Below are the calculated longitudinal speed of sound and shear modulus of 9 crystals that contain arsenic. All values come from PBEsol calculations in the unnamed code.

| crystal | structure | longitudinal speed of sound (km/s) | shear modulus (GPa) |
|---|---|---|---|
| GaIn5SbAs5 | P3m1 | 4.0 | 25 |
| Ga4In2Sb3As3 | P3m1 | 4.1 | 30 |
| GaIn2As3 | Imm2 | 4.3 | 31 |
| AlGaIn3As5 | Cm | 4.4 | 32 |
| AlGaInAs3 | Imm2 | 4.8 | 35 |
| BaHfAs2 | R-3m | 4.0 | 40 |
| Al5AsP4 | I-4 | 7.3 | 44 |
| Ca3Ag3AsP2 | P-62c | 5.0 | 46 |
| LuScAs2O8 | I-4m2 | 6.5 | 68 |

The longitudinal speed of sound and the shear modulus tend to rise together: a higher longitudinal speed of sound usually comes with a higher shear modulus. GaIn2As3 and BaHfAs2 run against this tendency. The longitudinal speed of sound is 4.3 km/s for GaIn2As3 and 4.0 km/s for BaHfAs2, but the shear modulus of GaIn2As3, 31 GPa, is lower than that of BaHfAs2, 40 GPa.

In this set, GaIn5SbAs5 has the lowest shear modulus, 25 GPa, and LuScAs2O8 the highest, 68 GPa. The 5 crystals that contain indium have a mean shear modulus of 31 GPa. For the others, the mean is 50 GPa.